Table 1 lists the change in volume per atom and substitution energy of 17 germanium-doped crystals. I calculated all values with SevenNet-0+D3(BJ) in SevenNet.

```
crystal     crystal structure                                                                 defect  change in volume (%)  substitution energy (eV)
Sn3N4                    P31c                                             Ge-doped, cell of 28 atoms                 -2.34                     -0.59
CrSiTe3                   R-3                                             Ge-doped, cell of 30 atoms                 -0.19                      0.11
Ga2SbAs                  P3m1                                             Ge-doped, cell of 36 atoms                 -1.32                      0.16
Al2GaSb3                I-4m2                                             Ge-doped, cell of 30 atoms                 -1.29                      0.29
Li3PS4                   Fmm2   Ge-doped, −0.75% biaxial strain in the (110) plane, cell of 32 atoms                  1.50                      0.37
GaS                  P6_3/mmc  Ge-doped, −2.25% biaxial strain in the (0001) plane, cell of 32 atoms                  0.24                      0.49
GaSe                      R3m                                             Ge-doped, cell of 28 atoms                 -0.53                      0.50
GaIn2Sb3                 Imm2                                             Ge-doped, cell of 30 atoms                  0.41                      0.57
InAlSb2                   R3m                                             Ge-doped, cell of 28 atoms                  0.45                      0.57
In6SbAs5                 P3m1                                             Ge-doped, cell of 36 atoms                  0.25                      0.59
Ga4As3P                   R3m   Ge-doped, −0.5% biaxial strain in the (0001) plane, cell of 32 atoms                 -0.10                      0.63
In3As2P                  Pmm2                                             Ge-doped, cell of 24 atoms                  1.44                      0.67
Al6Sb2As3P                 Cm                                             Ge-doped, cell of 24 atoms                  0.46                      1.06
Al2AsP                    R3m   Ge-doped, +1.2% biaxial strain in the (0001) plane, cell of 28 atoms                  0.23                      1.10
Si3N4                   I-43d                                             Ge-doped, cell of 28 atoms                  1.45                      2.38
CsAlO2                  Fd-3m                                             Ge-doped, cell of 32 atoms                  0.41                      3.81
ScAl2InO6               P-3m1                                             Ge-doped, cell of 30 atoms                  1.58                      4.47
```

The calculated substitution energy is lowest for Ge-doped Sn3N4, with -0.59 eV, and highest for Ge-doped ScAl2InO6, with 4.47 eV. As a rule, though not without exception, a crystal with a higher substitution energy also has a larger change in volume per atom here.

This does not hold for Ge-doped Al2AsP and Ge-doped Li3PS4. Although Ge-doped Al2AsP has the higher substitution energy (1.10 eV against 0.37 eV), its change in volume per atom (0.23 %) is smaller than that of Ge-doped Li3PS4 (1.50 %). The 6 crystals that contain aluminium have a mean substitution energy of 1.88 eV, compared with 0.53 eV for the remaining ones. The reported defect energies apply to neutral defects and use the pure elements as the source and sink of atoms.